Crystals of space group P4/mmm that contain nitrogen: formation energy, mean nearest-neighbour distance and lattice parameter c

Below are 12 crystals of space group P4/mmm that contain nitrogen. The formation energy, mean nearest-neighbour distance and lattice parameter c shown for them are rSCAN results from VASP 6.6.1.

```
crystal   formation energy (eV/atom)  mean nearest-neighbour distance (Å)  c (Å)
YInN2                        -0.9503                                 2.39  4.786
YScN2                        -2.0368                                 2.35  4.706
YGaN2                        -0.8449                                 2.31  4.619
Li2PbAsN                     -0.1181                                 2.29  4.686
YAlN2                        -1.2555                                 2.28  4.558
PbSbNO2                      -0.6946                                 2.19  4.046
ScGaN2                       -1.1233                                 2.19  4.402
NbPbNO2                      -1.6512                                 2.19  4.127
TaPbNO2                      -1.7748                                 2.19  4.135
ScAlN2                       -1.6682                                 2.15  4.318
ScBN2                        -0.0313                                 2.10  4.199
VPbNO2                       -1.3614                                 2.09  3.904
```

YInN2 has the largest lattice parameter c here, 4.786 Å. VPbNO2 has the smallest, 3.904 Å. Now compare the lattice parameter c with the mean nearest-neighbour distance. Crystals whose lattice parameter c is larger mostly have a larger mean nearest-neighbour distance too. This is a tendency, not a strict rule. Compare ScBN2 with PbSbNO2. The lattice parameter c is 4.199 Å for ScBN2 and 4.046 Å for PbSbNO2. The mean nearest-neighbour distance is 2.10 Å for ScBN2 and 2.19 Å for PbSbNO2. So here the trend breaks, since the mean nearest-neighbour distance of ScBN2 is smaller.